The values of density of states near the Fermi level and distance to the site's neighbours in the table come from r2SCAN+D3(BJ)-ATM calculations in the unnamed plane-wave code on 7 aluminium-doped crystals.

```json
[
  {"crystal": "Zr5Ga2C3", "crystal structure": "R-3m", "defect": "Al-doped, cell of 30 atoms", "DOS within 0.4 eV of the Fermi level (states/eV per atom)": 0.30, "mean distance to neighbours (Å)": 3.16},
  {"crystal": "Ga2Mo2C", "crystal structure": "P6_3/mmc", "defect": "Al-doped, cell of 40 atoms", "DOS within 0.4 eV of the Fermi level (states/eV per atom)": 0.39, "mean distance to neighbours (Å)": 2.88},
  {"crystal": "Sn4As3P", "crystal structure": "Pm-3m", "defect": "Al-doped, cell of 32 atoms", "DOS within 0.4 eV of the Fermi level (states/eV per atom)": 0.31, "mean distance to neighbours (Å)": 2.70},
  {"crystal": "SrGa2Au2", "crystal structure": "Cmme", "defect": "Al-doped, cell of 30 atoms", "DOS within 0.4 eV of the Fermi level (states/eV per atom)": 0.39, "mean distance to neighbours (Å)": 2.57},
  {"crystal": "TaSiC2", "crystal structure": "P3m1", "defect": "Al-doped, cell of 32 atoms", "DOS within 0.4 eV of the Fermi level (states/eV per atom)": 0.18, "mean distance to neighbours (Å)": 2.02},
  {"crystal": "Si3Ge2C", "crystal structure": "Cm", "defect": "Al-doped, cell of 36 atoms", "DOS within 0.4 eV of the Fermi level (states/eV per atom)": 0.06, "mean distance to neighbours (Å)": 2.01},
  {"crystal": "HfB2", "crystal structure": "P6/mmm", "defect": "Al-doped, cell of 54 atoms", "DOS within 0.4 eV of the Fermi level (states/eV per atom)": 0.09, "mean distance to neighbours (Å)": 1.99}
]
```

Where the density of states near the Fermi level is higher, the distance to the site's neighbours is usually larger too. Al-doped SrGa2Au2 and Al-doped Zr5Ga2C3 run against this tendency: Al-doped SrGa2Au2 has the higher density of states near the Fermi level of the two (0.39 states/eV per atom against 0.30 states/eV per atom), yet its distance to the site's neighbours, 2.57 Å, is smaller than that of Al-doped Zr5Ga2C3, 3.16 Å. For the 3 crystals that contain gallium, the mean density of states near the Fermi level is 0.36 states/eV per atom, while the remaining crystals average 0.16 states/eV per atom.